Below are 8 sheets that contain gallium with their ionisation energy and electron affinity. The values come from calculations with PBE+D3, run in CP2K. All calculations start from structures relaxed with PBE+D3(BJ).

| crystal | form | ionisation energy (eV) | electron affinity (eV) |
|---|---|---|---|
| GaTe | 4 layers | 4.585 | 4.2 |
| Ga2TeSe | 4 layers | 4.673 | 4.0 |
| GaSe | 4 layers | 5.221 | 4.2 |
| GaInSe2 | 2 layers | 5.677 | 4.6 |
| GaInS2 | 4 layers | 5.805 | 4.6 |
| GaAgBr4 | 2 layers | 6.006 | 4.8 |
| Ga2SeS | single layer | 6.018 | 3.8 |
| GaS | parallel, S over S | 6.108 | 3.9 |

GaAgBr4 has the largest electron affinity in the table, 4.8 eV. Ga2SeS has the smallest electron affinity, 3.8 eV. In this table, the ionisation energy does not clearly track the electron affinity. GaAgBr4 and Ga2SeS nearly match in ionisation energy, at 6.006 eV and 6.018 eV. They differ clearly in electron affinity, at 4.8 eV and 3.8 eV.